**Table of minimum direct gap and lattice parameter c for crystals of space group Cm that contain selenium**

The table lists the minimum direct gap and lattice parameter c of 9 crystals of space group Cm that contain selenium, calculated with revPBE in SIESTA 5.4.2.

```
crystal	minimum direct gap (eV)	c (Å)
Mg3Cd2Te3Se2	1.45	11.1076
Zn3Cd2Te3Se2	0.80	10.7832
In4TeSe2S	0.32	8.3781
Ga4TeSe2S	0.83	7.9920
Ge2Sn2Te3Se	0.65	7.9810
Mg2Cd2TeSe3	1.10	7.7121
Mg2Hg2TeSe3	0.46	7.7092
Cd4TeSeS2	0.57	7.5845
Mg2Zn2TeSe3	1.46	7.4908
```

There is no clear link between minimum direct gap and lattice parameter c here.